We calculate the work function and density of states near the Fermi level of 6 films with (100) faces that contain gold with r2SCAN, using VASP, and collect the results in the table below. A separate PBE relaxation fixed the crystal structures before this step.

| crystal | crystal structure | film | work function (eV) | DOS within 0.2 eV of the Fermi level (states/eV per atom) |
|---|---|---|---|---|
| Zr10Zn3Au2(100) | – | 8 Å, Au at the surface | 3.57 | 1.071 |
| AuPd(100) | P4/nmm | 8.6 Å | 4.99 | 0.910 |
| LaAl3Au(100) | I4mm | 8.8 Å | 4.08 | 0.576 |
| AuSn2(100) | Pbca | 10.6 Å | 4.37 | 0.430 |
| GaAu(100) | Pnma | 6.2 Å | 4.46 | 0.343 |
| Li2NiAuO4(100) | I-4m2 | 10.8 Å | 5.09 | 0.290 |

As the work function rises, the density of states near the Fermi level tends to fall. Compare AuPd(100) and AuSn2(100): the work function is 4.99 eV for AuPd(100) and 4.37 eV for AuSn2(100), while the density of states near the Fermi level is 0.910 states/eV per atom and 0.430 states/eV per atom. So AuPd(100) has the larger work function but a higher density of states near the Fermi level. The work function is largest for Li2NiAuO4(100), at 5.09 eV, and smallest for Zr10Zn3Au2(100), at 3.57 eV.